For this table I ran LAMMPS with EAM on 15 crystals of space group Pm and took their Debye temperature and bulk modulus from the output. I added the mean atomic mass for comparison, but it comes straight from the formula rather than from the calculations.

| crystal | elastic Debye temperature (K) | bulk modulus (GPa) | mean atomic mass (u) |
|---|---|---|---|
| Fe2Ni4PdPt | 321.5 | 164.3 | 81.0 |
| Al2Ni2Cu3Ag3 | 265.8 | 112.6 | 68.6 |
| FeNi2Pt | 307.3 | 192.8 | 92.1 |
| TaW5Mo2 | 374.9 | 283.4 | 161.5 |
| Fe3CoNi6Pt2 | 327.2 | 181.3 | 80.7 |
| AlW2Mo3 | 379.8 | 216.2 | 113.8 |
| Co3Ni3Pd2 | 350.4 | 160.2 | 70.7 |
| Fe7Co4Ni3 | 344.0 | 140.5 | 57.3 |
| Fe3Co2Ni6Pd | 373.7 | 153.9 | 62.0 |
| CoCuAu2Pd2 | 244.2 | 170.9 | 121.5 |
| Al2Ni2CuAg5 | 277.9 | 116.5 | 77.4 |
| CoNi2PdPt | 306.9 | 190.2 | 95.6 |
| Co10Ag3Pd | 341.8 | 161.0 | 72.8 |
| Al2Co3Ni2Cu3 | 345.2 | 97.3 | 53.9 |
| CoNiPdPt | 301.2 | 208.4 | 104.8 |

AlW2Mo3 comes out on top in Debye temperature at 379.8 K, while CoCuAu2Pd2 sits at the bottom with 244.2 K. I can't find any clear relation between bulk modulus and Debye temperature in this table.